**Results for films with (100) faces: surface energy and mean nearest-neighbour distance**

For 11 films with (100) faces we compute the surface energy and mean nearest-neighbour distance with rigid-ion Morse in LAMMPS 22 Jul 2025. The table gives the values.

```
crystal         crystal structure    film  surface energy (J/m²)  mean nearest-neighbour distance (Å)
Mg2ZnO3(100)                 C2/m  19.2 Å                   1.06                                 2.10
Mg3ZnO4(100)               I4/mmm   6.4 Å                   1.08                                 2.10
ZrO2(100)                P4_2/mnm   4.9 Å                   2.48                                 2.05
SnO2(100)                    Pbcn   7.2 Å                   2.63                                 1.97
GeSnO4(100)                  Cmmm  16.3 Å                   2.12                                 1.89
ZrGeO4(100)                 I-4m2   5.8 Å                   1.81                                 1.85
CaLi2GeO4(100)              I-42m  10.3 Å                   1.16                                 1.85
TiGeO4(100)                 I-4m2   5.6 Å                   1.57                                 1.81
ZrSiO4(100)                 I-4m2   7.4 Å                   1.66                                 1.79
TiSiO4(100)                  Cmmm  12.5 Å                   1.93                                 1.79
Al2O3(100)                   C2/m  17.0 Å                   1.73                                 1.75
```

We find no clear connection between the surface energy and the mean nearest-neighbour distance here.